Young's modulus, volume per atom and elastic constant C33 of crystals that contain vanadium

This table holds Young's modulus, volume per atom and elastic constant C33 for 7 crystals that contain vanadium, all calculated in UPET 0.3.1 at the PET-OMat-S level. Calculations like these say nothing about synthesis. Some of the crystals listed exist only on paper.

```
crystal,structure,Young's modulus (GPa),volume per atom (Å³),C33 (GPa)
VZnCu2S4,I-4,64,18.8,96
TaVSe8,P422,77,22.1,90
GdV2Ge2,I4/mmm,127,17.7,219
VIn3O6,R3,157,12.6,210
Ba2VAsO6,P4/mmm,217,13.4,209
HfVN2,P4/mmm,337,10.5,541
V8Al2C3N3,P3m1,355,10.4,381
```

In most pairs of crystals, the one with the larger volume per atom has the lower Young's modulus. An exception: TaVSe8 has a larger volume per atom than VZnCu2S4 (22.1 Å³, 18.8 Å³), while its Young's modulus of 77 GPa is higher than the 64 GPa of VZnCu2S4. V8Al2C3N3 has the highest Young's modulus, 355 GPa. VZnCu2S4 has the lowest, 64 GPa.